We look at 6 crystals of space group I4mm that contain oxygen in this table. The density, lattice parameter c and effective electron mass were calculated with SCAN, using VASP.

| crystal | density (g/cm³) | c (Å) | electron mass (mₑ) |
|---|---|---|---|
| WSnO5 | 4.92 | 9.2661 | 1.3 |
| ZrWO5 | 4.33 | 9.6836 | 0.5 |
| LaMgAlO4 | 5.06 | 11.4741 | 0.4 |
| LaMgScO4 | 5.30 | 11.8076 | 0.6 |
| LaLuMgO4 | 7.67 | 12.0130 | 0.5 |
| LaYMgO4 | 5.92 | 12.1448 | 0.5 |

The highest density belongs to LaLuMgO4 (7.67 g/cm³). The lowest density belongs to ZrWO5 (4.33 g/cm³). In most cases a larger lattice parameter c goes with a higher density. ZrWO5 and WSnO5 break the pattern. ZrWO5 has the larger lattice parameter c, at 9.6836 Å against 9.2661 Å. Its density, 4.33 g/cm³, is lower than the 4.92 g/cm³ of WSnO5.